**Density and elastic constant C13 of crystals of space group P3m1**

Calculated values (PET-OMAD-S, UPET) of the density and elastic constant C13 for 8 crystals of space group P3m1 follow. Caution: not every crystal here is known to be makeable, and some exist only on paper.

<table>
<tr><th>crystal</th><th>density (g/cm³)</th><th>C13 (GPa)</th></tr>
<tr><td>HgCdTe2</td><td>6.850</td><td>26.8</td></tr>
<tr><td>AlInBi2</td><td>6.665</td><td>22.9</td></tr>
<tr><td>AlGaSbP</td><td>4.290</td><td>32.1</td></tr>
<tr><td>ScIn2N3</td><td>5.823</td><td>87.5</td></tr>
<tr><td>HfTa2Si3C6</td><td>7.731</td><td>128.7</td></tr>
<tr><td>YScGaN3</td><td>5.874</td><td>92.6</td></tr>
<tr><td>Al2Pt4P3I3</td><td>8.786</td><td>50.6</td></tr>
<tr><td>YInN2</td><td>5.803</td><td>99.2</td></tr>
</table>

Sorting by density gives no recognisable order in elastic constant C13.